For 12 point defects in crystals that contain selenium, the substitution energy, change in volume per atom and distance to the site's neighbours were computed with MACE-MPA-0+D3(BJ) in MACE 0.3.16, and the results appear in the table.

```
crystal     crystal structure                                                              defect  substitution energy (eV)  change in volume (%)  mean distance to neighbours (Å)
WSeS                     P3m1                                           P-doped, cell of 36 atoms                      0.97                 −1.40                            2.403
W2TeSe3                  P3m1                                           P-doped, cell of 24 atoms                     −0.31                 −1.54                            2.416
InCuSe2                 I-42d                                          Ti-doped, cell of 32 atoms                     −0.65                 −1.28                            2.452
MoSe2                P6_3/mmc                                          Cu-doped, cell of 24 atoms                      3.65                  0.42                            2.505
W3MoSe5S3                P3m1                                          Cl-doped, cell of 36 atoms                      0.14                 −0.06                            2.524
W2Te2SeS                 P3m1                                          As-doped, cell of 24 atoms                      1.41                  0.75                            2.529
W3MoTe2Se6               P3m1                                          As-doped, cell of 48 atoms                     −0.30                 −0.16                            2.539
GaIn3Se3S                P3m1  Ge-doped, +3% biaxial strain in the (0001) plane, cell of 32 atoms                      0.86                 −0.53                            2.565
MgZnSeS                  P3m1                                          Te-doped, cell of 36 atoms                      0.81                  1.25                            2.640
TiSnSe4                  P3m1                                          Ga-doped, cell of 24 atoms                      2.28                  0.53                            2.659
GaIn2Se3                   P1                                          Cd-doped, cell of 36 atoms                      0.70                  1.17                            2.697
Ga4SnSb2Se              I-42m                                          Te-doped, cell of 32 atoms                     −0.37                  0.36                            2.738
```

The largest change in volume per atom belonged to Te-doped MgZnSeS (1.25 %), the smallest to P-doped W2TeSe3 (−1.54 %). Where the distance to the site's neighbours was larger, the change in volume per atom was usually larger too.

The tendency did not hold for Ge-doped GaIn3Se3S and Cu-doped MoSe2. Although Ge-doped GaIn3Se3S had the larger distance to the site's neighbours, 2.565 Å against 2.505 Å, its change in volume per atom was smaller (−0.53 % against 0.42 %). The expected order also failed to hold for Te-doped Ga4SnSb2Se and As-doped W2Te2SeS. It was Te-doped Ga4SnSb2Se that had the larger distance to the site's neighbours, 2.738 Å against 2.529 Å, but the change in volume per atom of Te-doped Ga4SnSb2Se was smaller, 0.36 % against 0.75 % for As-doped W2Te2SeS.

The defects were neutral, and their energies referred to atoms exchanged with the pure elements.